# Computed gap between filled and empty levels, change in volume per atom and distance to the site's neighbours: nitrogen-doped crystals

The table lists gap between filled and empty levels, change in volume per atom and distance to the site's neighbours for 12 nitrogen-doped crystals, calculated with r2SCAN in the unnamed plane-wave code.

| crystal | crystal structure | defect | gap between filled and empty levels (eV) | change in volume (%) | mean distance to neighbours (Å) |
|---|---|---|---|---|---|
| Na2SO4 | Fddd | N-doped, cell of 28 atoms | 1.516 | 1.19 | 1.56 |
| SnP2O7 | P-1 | N-doped, cell of 40 atoms | 1.881 | 0.27 | 1.61 |
| Na3InP2O8 | C2/m | N-doped, cell of 42 atoms | 1.576 | 0.76 | 1.64 |
| LaYGeO5 | Pc | N-doped, cell of 32 atoms | 1.772 | 1.28 | 1.79 |
| Si3SnC4 | P3m1 | N-doped, −1.5% biaxial strain in the (0001) plane, cell of 32 atoms | 0.000 | -0.26 | 1.94 |
| ZnS | zinc blende | N-doped, cell of 32 atoms | 0.000 | -3.27 | 1.95 |
| Y2Ti2O7 | Fd-3m | N-doped, cell of 44 atoms | 1.255 | 0.58 | 1.97 |
| SrTiO3 | P4/mmm | N-doped, +1.5% biaxial strain in the (001) plane, cell of 30 atoms | 0.898 | 0.69 | 1.97 |
| ZrSiC2 | P3m1 | N-doped, cell of 48 atoms | 0.000 | -0.36 | 2.01 |
| TiO2 | P4_2/mnm | N-doped, cell of 24 atoms | 1.251 | 0.89 | 2.01 |
| Sc2O3 | R-3c | N-doped, cell of 40 atoms | 1.505 | 0.61 | 2.18 |
| SiGe | P-6m2 | N-doped, +0.8% biaxial strain in the (0001) plane, cell of 36 atoms | 0.000 | 0.05 | 2.18 |

- The change in volume per atom is largest for N-doped LaYGeO5, at 1.28 %, and smallest for N-doped ZnS, at -3.27 %.
- Crystals with a larger change in volume per atom mostly have a larger gap between filled and empty levels as well.
- Compare N-doped TiO2 and N-doped SnP2O7: the change in volume per atom is larger for N-doped TiO2 (0.89 %, against 0.27 %), but the gap between filled and empty levels is smaller (1.251 eV, against 1.881 eV).
- Split by whether they contain oxygen, the crystals give mean change in volume per atom values of 0.78 % (8 crystals) and -0.96 % (the rest).